How crystals of three elements compare in minimum direct gaps

None of the numbers below were measured. The minimum direct gaps of these 11 crystals of three elements were calculated with HSE06@PBE in GPAW. The atomic positions and cell shapes come from an earlier relaxation with PBEsol. The average atomic mass comes from the chemical formula rather than from the calculations.

```
crystal   structure  mean atomic mass (u)  minimum direct gap (eV)
Al3GaSb4         Cm                  79.7                      1.4
In3BP4        P-43m                  59.9                      1.7
Zn3CdO4       P-43m                  46.6                      1.9
Ga4AsP3        Amm2                  55.8                      2.1
CaIn2Se4        I-4                  83.7                      2.6
Zn4SeS3          Pm                  54.6                      3.0
NaGaS2       I4/mcm                  39.2                      3.7
RbGeCl3      P2_1/m                  52.9                      4.5
TaAlO4         P2_1                  45.3                      4.9
Al2SiO5         P-1                  20.3                      7.7
Si2CO6         C222                  18.2                      8.0
```

A higher mean atomic mass mostly comes with a smaller minimum direct gap. Compare CaIn2Se4 with In3BP4. CaIn2Se4 has a higher mean atomic mass, 83.7 u against 59.9 u, and still its minimum direct gap, at 2.6 eV, is larger than that of In3BP4, at 1.7 eV. On average, the minimum direct gap is 5.6 eV for the 4 crystals that contain oxygen and 2.7 eV for the others.